Poisson's ratio, transverse speed of sound, bulk modulus and longitudinal speed of sound of crystals that contain selenium

Calculated values of the Poisson's ratio, transverse speed of sound, bulk modulus and longitudinal speed of sound are reported for 7 crystals that contain selenium. SIESTA 5.4.2 was used throughout, with vdW-DF-cx as the method.

| crystal | Poisson's ratio | transverse speed of sound (km/s) | bulk modulus (GPa) | longitudinal speed of sound (km/s) |
|---|---|---|---|---|
| PbSe (NiAs type) | 0.2947 | 1.7 | 51.18 | 3.2 |
| AlHgSbSe (R3m) | 0.3258 | 1.8 | 51.84 | 3.6 |
| InSe (NiAs type) | 0.2935 | 2.0 | 51.66 | 3.7 |
| Zn4Te3Se (P-43m) | 0.3148 | 2.1 | 56.16 | 4.0 |
| Sn2SeS (R-3m) | 0.2588 | 2.4 | 54.31 | 4.2 |
| Sc2GaInSe6 (R3) | 0.3549 | 2.1 | 68.48 | 4.4 |
| CsNbSe3 (cubic perovskite) | 0.2646 | 2.6 | 67.63 | 4.6 |

Crystals with a higher bulk modulus tend to have a higher longitudinal speed of sound as well. An exception is found for AlHgSbSe and InSe. The bulk modulus of AlHgSbSe is higher (51.84 GPa against 51.66 GPa), yet its longitudinal speed of sound is lower (3.6 km/s against 3.7 km/s). The lowest bulk modulus is obtained for PbSe, with 51.18 GPa, and the highest for Sc2GaInSe6, with 68.48 GPa.